**Poisson's ratio, elastic constant C13, elastic constant C11 and bulk modulus for a set of crystals of space group P-6m2**

The table below lists the Poisson's ratio, elastic constant C13, elastic constant C11 and bulk modulus of 6 crystals of space group P-6m2, as calculated with rev-vdW-DF2 in Quantum ESPRESSO.

| crystal | Poisson's ratio | C13 (GPa) | C11 (GPa) | bulk modulus (GPa) |
|---|---|---|---|---|
| TaWTe4 | 0.21 | 11.18 | 116.8 | 37.4 |
| GaP | 0.27 | 8.71 | 189.2 | 42.3 |
| WMo3Te6Se2 | 0.21 | 13.40 | 140.0 | 44.1 |
| WMoTe2Se2 | 0.20 | 13.43 | 158.9 | 46.7 |
| WMoSe4 | 0.21 | 11.44 | 184.0 | 50.0 |
| GaBAsN | 0.25 | 2.66 | 371.4 | 69.3 |

Of the crystals listed, WMoTe2Se2 has the highest elastic constant C13, at 13.43 GPa, and GaBAsN the lowest elastic constant C13, at 2.66 GPa. Crystals with a higher Poisson's ratio tend, on the whole, to have a lower elastic constant C13.

GaP departs from this trend. Its Poisson's ratio is higher than that of GaBAsN (0.27 against 0.25), yet its elastic constant C13 is higher (8.71 GPa against 2.66 GPa). A mean elastic constant C13 of 12.76 GPa is found for the 3 crystals that contain selenium, as against 7.52 GPa for the rest of the table.